## Crystals of space group C2/c that contain silicon: calculated formation energy and mean nearest-neighbour distance

I calculated the formation energy and mean nearest-neighbour distance of 8 crystals of space group C2/c that contain silicon with SevenNet-l3i5, using SevenNet, and collect the results in the table below. The mean atomic mass column requires no calculation, as it is determined by the formula of each crystal.

| crystal | formation energy (eV/atom) | mean nearest-neighbour distance (Å) | mean atomic mass (u) |
|---|---|---|---|
| Al2SiO5 | -2.8485 | 1.796 | 20.26 |
| CaZnSi2O6 | -2.6121 | 1.747 | 25.76 |
| TiSiGe | -0.5020 | 2.584 | 49.53 |
| SiO2 | -2.7912 | 1.620 | 20.03 |
| Sr3Si2P4 | -0.8939 | 2.520 | 49.21 |
| CaMgSi2O6 | -2.9256 | 1.746 | 21.65 |
| NiSi | -0.3267 | 2.369 | 43.39 |
| Sr3Si2Sb4 | -0.5907 | 2.795 | 89.56 |

I find the highest formation energy for NiSi (-0.3267 eV/atom) and the lowest formation energy for CaMgSi2O6 (-2.9256 eV/atom). Crystals with a higher mean atomic mass tend to have a higher formation energy as well, although the trend is not strict. I find a departure from this tendency in CaMgSi2O6 and SiO2. The mean atomic mass is 21.65 u for CaMgSi2O6 and 20.03 u for SiO2, so it is higher for CaMgSi2O6, yet the formation energy of CaMgSi2O6, -2.9256 eV/atom, is lower than the -2.7912 eV/atom of SiO2. A further exception is found for Sr3Si2Sb4 and NiSi: Sr3Si2Sb4 has the higher mean atomic mass (89.56 u against 43.39 u), yet its formation energy of -0.5907 eV/atom is lower than the -0.3267 eV/atom of NiSi. Of the crystals in the table, 4 contain oxygen. Their formation energy averages -2.7944 eV/atom, against -0.5783 eV/atom for all others.